## Films with (11-20) faces: calculated electron affinity and band gap

Listed below are the calculated electron affinity and band gap of 19 films with (11-20) faces. The calculations were done with PBEsol in VASP 6.6.1.

| crystal | crystal structure | film | electron affinity (eV) | band gap (eV) |
|---|---|---|---|---|
| CdSnP2(11-20) | R3m | 8.3 Å | 4.57 | 0.6 |
| La2ScAlO6(11-20) | R-3 | 11.1 Å | 2.21 | 3.8 |
| In3AsPN(11-20) | P3m1 | 4.0 Å | 3.83 | 1.5 |
| InAuTe2(11-20) | P3m1 | 6.8 Å | 4.47 | 0.6 |
| GaIn4As3P2(11-20) | R3m | 4.2 Å | 3.66 | 1.6 |
| MgAlInO4(11-20) | R3m | 4.9 Å | 3.92 | 1.7 |
| InN(11-20) | wurtzite | 7.1 Å | 4.89 | 0.5 |
| PbHCl(11-20) | P6_3/mmc | 3.9 Å | 3.80 | 1.1 |
| Hg2AsI(11-20) | R3m | 9.0 Å | 3.94 | 1.3 |
| GeTe(11-20) | R3m | 22.9 Å | 4.22 | 0.4 |
| InAlSb2(11-20) | P3m1 | 11.2 Å | 3.98 | 0.8 |
| BaSrO2(11-20) | P-6m2 | 3.6 Å | 0.99 | 1.0 |
| B10Sb2P3N5(11-20) | – | 7 Å, Sb at the surface | 4.12 | 0.3 |
| MgCd2S3(11-20) | P3m1 | 4.1 Å | 3.70 | 2.5 |
| NaInSe2(11-20) | R-3m | 5.9 Å | 3.74 | 1.0 |
| Al2SbP(11-20) | R3m | 8.2 Å | 4.33 | 0.8 |
| Ga5As3P2(11-20) | R3m | 7.9 Å | 4.13 | 1.0 |
| Al2In3Sb4As(11-20) | R3m | 8.9 Å | 4.03 | 0.8 |
| MgPbSeS(11-20) | P-6m2 | 3.9 Å | 3.38 | 2.0 |

At the two ends of the range in electron affinity are InN(11-20), with 4.89 eV, and BaSrO2(11-20), with 0.99 eV. Looking down the table, one sees that the electron affinity mostly runs opposite to the band gap: crystals with a larger band gap usually have a smaller electron affinity.

A comparison of MgAlInO4(11-20) with BaSrO2(11-20) runs against this tendency: MgAlInO4(11-20) has a larger band gap (1.7 eV against 1.0 eV), and yet its electron affinity, 3.92 eV, is larger than the 0.99 eV of BaSrO2(11-20). The 3 crystals that contain oxygen have a mean electron affinity of 2.37 eV, compared with 4.05 eV for the remaining crystals.